# Crystals that contain oxygen: band gaps

We ran LDA calculations in GPAW for 15 crystals that contain oxygen and report their band gaps in the following table. The relaxation of the structures was carried out with PBEsol, before the calculations reported here. The mean atomic mass is not a result of the calculations. It follows directly from the formula.

| crystal | structure | band gap (eV) | mean atomic mass (u) |
|---|---|---|---|
| MgCrO4 | I4_1/amd | 1.938 | 23 |
| SiGeO4 | C222_1 | 4.255 | 27 |
| ZnCoSiO4 | Imma | 0.209 | 31 |
| K3NaSe2O6 | P-3 | 4.300 | 33 |
| MgZn2O3 | P6_3mc | 1.326 | 34 |
| SrTiO3 | I4/mcm | 1.912 | 37 |
| MgZn5O6 | P3m1 | 0.976 | 37 |
| Sr2MnFeO6 | P4/mmm | 0.000 | 38 |
| ZrHfTiSiO8 | P2 | 2.635 | 39 |
| NaTi2BiO6 | Fm-3m | 1.477 | 42 |
| Sr2NbSnO6 | P4/mmm | 0.000 | 48 |
| TaNb3O8 | C222 | 0.000 | 49 |
| TaVO4 | P-42_1m | 0.000 | 49 |
| ZrHf2NbO8 | P-4m2 | 0.000 | 56 |
| TaWO4 | P-42_1m | 0.000 | 71 |

As a rule, the band gap tends to be smaller where the mean atomic mass is higher. An example that does not fit is ZrHfTiSiO8, whose mean atomic mass (39 u) is higher than that of ZnCoSiO4 (31 u), although its band gap (2.635 eV) is larger than that of ZnCoSiO4 (0.209 eV).